**Calculated distance to the site's neighbours, maximum atomic spin moment and maximum gap near the Fermi level of point defects in crystals that contain copper**

For 13 point defects in crystals that contain copper, the distance to the site's neighbours, maximum atomic spin moment and maximum gap near the Fermi level were calculated with r2SCAN in VASP. The results are given in the following table.

| crystal | crystal structure | defect | mean distance to neighbours (Å) | max. spin moment of an atom (μB) | max. gap near the Fermi level (eV) |
|---|---|---|---|---|---|
| InCuO2 | R-3m | Co-doped, cell of 28 atoms | 1.82 | 2.06 | 0.3 |
| NbCu3S4 | P-43m | Pb-doped, cell of 32 atoms | 2.96 | 0.33 | 0.8 |
| Cr4AlCuSe8 | F-43m | 12.5% I | 2.74 | 3.39 | 0.5 |
| BaCu2O2 | I4_1/amd | Cs-doped, cell of 30 atoms | 3.09 | 0.14 | 1.8 |
| SrCu2O2 | I4_1/amd | 25% N | 1.80 | 0.31 | 1.4 |
| VMnCuO4 | Cmcm | Ti-doped, cell of 28 atoms | 1.83 | 4.42 | 0.9 |
| AlCuO2 | P6_3/mmc | Pt-doped, cell of 32 atoms | 2.00 | 0.28 | 1.3 |
| GaCuSe2 | I-42d | V-doped, cell of 32 atoms | 2.44 | 1.99 | 0.8 |
| AlInCu2O4 | P2/m | N-doped, cell of 32 atoms | 1.97 | 0.18 | 1.5 |
| CuBC4N4 | P-43m | Co-doped, cell of 40 atoms | 1.90 | 2.07 | 1.7 |
| Cu2WS4 | – | 25% As, sheet | 2.40 | 0.22 | 1.0 |
| CuBS2 | I-42d | Be-doped, cell of 32 atoms | 2.08 | 0.07 | 2.0 |
| Ti2GaCuO6 | R3 | Co-doped, cell of 40 atoms | 2.11 | 2.20 | 0.6 |

The largest maximum atomic spin moment in the table belongs to Ti-doped VMnCuO4 (4.42 μB). The smallest belongs to Be-doped CuBS2 (0.07 μB). The maximum atomic spin moment tends to decrease as the maximum gap near the Fermi level increases. Crystals whose maximum gap near the Fermi level is larger mostly show a smaller maximum atomic spin moment. This does not hold for Ti-doped VMnCuO4 and Co-doped InCuO2. The maximum gap near the Fermi level is 0.9 eV for Ti-doped VMnCuO4 and 0.3 eV for Co-doped InCuO2, whereas the maximum atomic spin moment is 4.42 μB for Ti-doped VMnCuO4 and 2.06 μB for Co-doped InCuO2, so that the maximum atomic spin moment of Ti-doped VMnCuO4 is larger. The results for Co-doped CuBC4N4 and Cu2WS4 with 25% As do not follow the tendency either. Co-doped CuBC4N4 shows the larger maximum gap near the Fermi level of the two (1.7 eV compared with 1.0 eV), whereas its maximum atomic spin moment, at 2.07 μB, is larger than the value of 0.22 μB obtained for Cu2WS4 with 25% As. For the 3 crystals in the table that contain sulfur, the mean maximum atomic spin moment amounts to 0.21 μB. The remaining crystals average 1.70 μB.